**Table of maximum zone-centre phonon frequency without LO shift, elastic constant C11 and elastic constant C12 for crystals of space group I-4**

We calculate the maximum zone-centre phonon frequency without LO shift, elastic constant C11 and elastic constant C12 of 13 crystals of space group I-4 with MACE-MPA-0 in MACE, and the table below gives the results. The results say nothing about whether all of these crystals can be made. Some of them exist only on paper.

| crystal | max. phonon at Γ, no LO shift (cm⁻¹) | C11 (GPa) | C12 (GPa) |
|---|---|---|---|
| ZrWS4 | 376.5 | 26.87 | 15.90 |
| LiCdPO4 | 953.5 | 85.75 | 38.78 |
| CaCu2PbSe4 | 198.4 | 47.77 | 39.68 |
| LiCdAgSiS4 | 471.1 | 63.26 | 42.20 |
| BeAg2PbSe4 | 466.3 | 58.33 | 45.51 |
| Zn2InPN4 | 782.6 | 213.97 | 108.30 |
| Zn2AlPN4 | 820.7 | 239.37 | 120.64 |
| Zn2GaPN4 | 829.9 | 243.85 | 122.02 |
| LaScNb2O8 | 765.2 | 206.65 | 126.27 |
| YTaSi2O8 | 823.0 | 378.31 | 169.73 |
| ZrHfVGeO8 | 741.9 | 312.72 | 186.66 |
| LuScTa2O8 | 783.0 | 213.55 | 189.60 |
| Hf2TaAlO8 | 794.9 | 388.38 | 189.70 |

CaCu2PbSe4 gives the lowest maximum zone-centre phonon frequency without LO shift we find in this table, 198.4 cm⁻¹, while LiCdPO4 gives the highest maximum zone-centre phonon frequency without LO shift, 953.5 cm⁻¹. As a tendency, the table pairs a higher maximum zone-centre phonon frequency without LO shift with a higher elastic constant C11. LiCdPO4 and ZrHfVGeO8 go against this tendency. The maximum zone-centre phonon frequency without LO shift of LiCdPO4 is higher (953.5 cm⁻¹ against 741.9 cm⁻¹), yet its elastic constant C11 is lower (85.75 GPa against 312.72 GPa). The maximum zone-centre phonon frequency without LO shift of Zn2InPN4 is 782.6 cm⁻¹ and that of Hf2TaAlO8 is 794.9 cm⁻¹, almost the same, yet the elastic constant C11 differs clearly, 213.97 GPa against 388.38 GPa.